To get a feel for how such data can be read, we start from a table of 10 iridium vacancies. Their outward shift of the neighbours and maximum shift of a host atom were calculated with PBE in VASP.

```
crystal     crystal structure                                      defect  mean outward shift of neighbours (Å)  max. shift of a host atom (Å)
Mg2GaIr4Sb               R-3m  Ir vacancy (8-fold site), cell of 31 atoms                                 -0.13                            0.3
NiPtIr2Si4                 Pm  Ir vacancy (site 2 of 2), cell of 31 atoms                                 -0.05                            0.1
PdIr2                  I4/mmm                Ir vacancy, cell of 26 atoms                                 -0.05                            0.1
Ir                        fcc                Ir vacancy, cell of 26 atoms                                 -0.03                            0.0
IrSn                NiAs type                Ir vacancy, cell of 35 atoms                                 -0.03                            0.1
IrRu                     R-3m                Ir vacancy, cell of 31 atoms                                 -0.02                            0.0
Ir2P             antifluorite                Ir vacancy, cell of 23 atoms                                  0.01                            0.1
Ti3Ir                   Pm-3n                Ir vacancy, cell of 31 atoms                                  0.06                            0.1
SrIr2             cubic Laves                Ir vacancy, cell of 23 atoms                                  0.09                            0.2
Ir2RuWO8                 Pmmm  Ir vacancy (site 2 of 2), cell of 23 atoms                                  0.19                            0.2
```

Reading down the column, we find that the outward shift of the neighbours is largest for the Ir vacancy in Ir2RuWO8, at 0.19 Å, and smallest for the Ir vacancy in Mg2GaIr4Sb, at -0.13 Å. For these crystals, the outward shift of the neighbours varies without any clear link to the maximum shift of a host atom.